Listed below are the ionisation energy, electron affinity and minimum direct gap of 9 films that contain tellurium, as calculated using PBE0@PBE and the GPAW 26.7.0 code. All structures used here were relaxed beforehand with r2SCAN.

| crystal | crystal structure | film | ionisation energy (eV) | electron affinity (eV) | minimum direct gap (eV) |
|---|---|---|---|---|---|
| Cs2TeCl6(111) | Fm-3m | 12.0 Å | 6.917 | 2.680 | 4.35 |
| Cd2TeSe(11-20) | P3m1 | 4.5 Å | 6.627 | 2.993 | 3.63 |
| ZnCdTe2(11-20) | P3m1 | 6.6 Å | 6.324 | 2.951 | 3.37 |
| Mg5Te3Se2(100) | C2/m | 4.6 Å | 6.268 | 3.314 | 3.17 |
| CdTe(10-10) | wurtzite | 4.0 Å | 6.191 | 3.036 | 3.15 |
| ZnCd2Te2Se(010) | Imm2 | 4.4 Å | 6.101 | 3.082 | 3.02 |
| MgTe(110) | rock salt | 12.5 Å | 5.619 | 3.663 | 1.96 |
| PbTe(110) | rock salt | 13.7 Å | 5.384 | 3.465 | 1.95 |
| ZrGeTe4(110) | Cmc2_1 | 7.7 Å | 5.383 | 3.739 | 1.65 |

The electron affinity ranges from 2.680 eV for Cs2TeCl6(111) to 3.739 eV for ZrGeTe4(110). Crystals with a larger minimum direct gap tend to have a smaller electron affinity. Not all crystals follow this pattern. The minimum direct gap is larger for Cd2TeSe(11-20) (3.63 eV) than for ZnCdTe2(11-20) (3.37 eV), whereas the electron affinity of Cd2TeSe(11-20) (2.993 eV) is larger than that of ZnCdTe2(11-20) (2.951 eV).